## Calculated band gap and formation energy for crystals of space group Pm

The following table contains calculated values: the band gap and formation energy of 13 crystals of space group Pm, obtained with rSCAN in VASP.

```json
[
  {"crystal": "Ag3Ir3W4Mo2", "band gap (eV)": 0.0, "formation energy (eV/atom)": 0.2468},
  {"crystal": "Ga3In2Sb3N8", "band gap (eV)": 0.2, "formation energy (eV/atom)": 0.0524},
  {"crystal": "WMoSbAsP2", "band gap (eV)": 0.0, "formation energy (eV/atom)": -0.1613},
  {"crystal": "AlGaIn2N4", "band gap (eV)": 1.1, "formation energy (eV/atom)": -0.5549},
  {"crystal": "YGaIn2N4", "band gap (eV)": 1.0, "formation energy (eV/atom)": -0.6205},
  {"crystal": "ScGaIn2N4", "band gap (eV)": 1.4, "formation energy (eV/atom)": -0.6626},
  {"crystal": "Al3Ga3In2N8", "band gap (eV)": 1.5, "formation energy (eV/atom)": -0.8486},
  {"crystal": "ScAlIn2N4", "band gap (eV)": 1.6, "formation energy (eV/atom)": -0.9114},
  {"crystal": "ScAlGaInN4", "band gap (eV)": 2.2, "formation energy (eV/atom)": -1.0143},
  {"crystal": "ScAlGa2N4", "band gap (eV)": 3.2, "formation energy (eV/atom)": -1.1948},
  {"crystal": "Mg4Te2SeS", "band gap (eV)": 2.4, "formation energy (eV/atom)": -1.2764},
  {"crystal": "Nb2SnPb3O9", "band gap (eV)": 2.2, "formation energy (eV/atom)": -2.0939},
  {"crystal": "Ti2SnPb3O9", "band gap (eV)": 2.5, "formation energy (eV/atom)": -2.2605}
]
```

The 4 crystals that contain scandium have a mean band gap of 2.1 eV, while the others have one of 1.2 eV. A tendency can be seen in the table: a larger band gap mostly comes with a lower formation energy. An exception is ScAlGa2N4. Its band gap of 3.2 eV exceeds the 2.2 eV of Nb2SnPb3O9, but its formation energy, −1.1948 eV/atom, is higher than that of Nb2SnPb3O9, −2.0939 eV/atom.